## Lattice parameter a and density for a set of crystals of space group Fd-3m

For 7 crystals of space group Fd-3m, the lattice parameter a and density were calculated with PBEsol, using VASP, and are collected in the table below. Note on the mass column: these values follow from the formulas and are not calculated results.

<table>
<tr><th>crystal</th><th>mean atomic mass (u)</th><th>a (Å)</th><th>density (g/cm³)</th></tr>
<tr><td>Sb2O3</td><td>58.30</td><td>10.98</td><td>5.9</td></tr>
<tr><td>La2Hf2O7</td><td>67.89</td><td>10.68</td><td>8.1</td></tr>
<tr><td>Y2Ti2O7</td><td>35.05</td><td>10.05</td><td>5.1</td></tr>
<tr><td>Ti2C</td><td>35.91</td><td>8.55</td><td>4.6</td></tr>
<tr><td>CsGa</td><td>101.32</td><td>8.10</td><td>5.1</td></tr>
<tr><td>KZn</td><td>52.24</td><td>7.80</td><td>2.9</td></tr>
<tr><td>Si3N4</td><td>20.04</td><td>7.75</td><td>4.0</td></tr>
</table>

- Crystals with a larger lattice parameter a tend to have a higher density as well, though not without exception.
- An exception can be seen in Sb2O3 and La2Hf2O7. With a lattice parameter a of 10.98 Å against 10.68 Å, Sb2O3 has the larger lattice parameter a, and still its density is lower: 5.9 g/cm³ against 8.1 g/cm³ for La2Hf2O7.
- The lattice parameter a ranges from 7.75 Å for Si3N4 to 10.98 Å for Sb2O3.
- Among the crystals, 3 contain oxygen. Their mean lattice parameter a is 10.57 Å, while the other crystals have a mean of 8.05 Å.